## Results for crystals that contain aluminium: densities of states near the Fermi level

We calculated densities of states near the Fermi level for 10 crystals that contain aluminium. The method was PBE and the program was GPAW. The results are collected in the table below. These results rest on structures relaxed with PBEsol, which is another method than the one used here. Unlike the other columns, the mean atomic mass was not computed. It is simply read off from the formula.

```
crystal     structure  DOS within 0.2 eV of the Fermi level (states/eV per atom)  mean atomic mass (u)
AlCo3      Cu3Au type                                                        1.6                    51
Ti4AlSnC2       P-6m2                                                        0.4                    45
Al4Ni3Pt           R3                                                        0.3                    60
Al3CoCu2         Fmm2                                                        0.5                    44
Al5NiAg2         Pmm2                                                        0.4                    51
AlCoIr2          P3m1                                                        1.1                   118
Al2CoNi          P2_1                                                        0.8                    43
AlGaAsN          Pmm2                                                        0.2                    46
Ti3Al5           Pmmm                                                        0.6                    35
Al3NiRu3           Cm                                                        0.7                    63
```

We find no clear trend connecting mean atomic mass and density of states near the Fermi level for these crystals. Averaged over the 4 crystals that contain cobalt, the density of states near the Fermi level is 1.0 states/eV per atom. Averaged over all other crystals, it is 0.4 states/eV per atom.